## Point defects in crystals that contain magnesium: change in volume per atom, substitution energy and distance to the site's neighbours

We compute the change in volume per atom, substitution energy and distance to the site's neighbours of 12 point defects in crystals that contain magnesium with PBEsol, using VASP, and collect the results in the table.

```
crystal      crystal structure                      defect  change in volume (%)  substitution energy (eV)  mean distance to neighbours (Å)
Mg2Si             antifluorite   N-doped, cell of 24 atoms                  -2.7                       0.7                            2.723
MgO2                      Pa-3  Be-doped, cell of 48 atoms                  -2.1                       1.4                            1.898
Mg2Cd4TeSe5               P3m1  Be-doped, cell of 48 atoms                  -1.6                       1.5                            2.378
MgZn3SeS3                  R3m  Cu-doped, cell of 32 atoms                  -0.8                       1.7                            2.305
SrMg2Sb2                 P-3m1  Al-doped, cell of 30 atoms                  -0.6                       1.4                            2.780
MgCu4Sn                  F-43m  Ga-doped, cell of 24 atoms                  -0.2                       0.8                            2.919
Mg3VN3                    Cmcm   O-doped, cell of 28 atoms                  -0.1                      -2.4                            1.909
Li2MgSi                  P-43m  As-doped, cell of 32 atoms                   0.6                      -0.8                            2.979
MgGaNi2                Heusler  In-doped, cell of 32 atoms                   1.1                       0.4                            2.551
MgZn5O6                   P3m1   F-doped, cell of 36 atoms                   1.8                       0.3                            2.185
Mg3ZnS4                  P-6m2  In-doped, cell of 32 atoms                   2.5                       0.9                            2.663
MgO                  rock salt  Bi-doped, cell of 32 atoms                   8.1                       8.7                            2.340
```

We find no clear link between the substitution energy and the change in volume per atom in this set. Of all entries, Bi-doped MgO has the highest substitution energy, at 8.7 eV, and O-doped Mg3VN3 has the lowest, at -2.4 eV. Averaged over the 3 crystals that contain oxygen, the substitution energy comes to 3.5 eV, against 0.5 eV for the rest.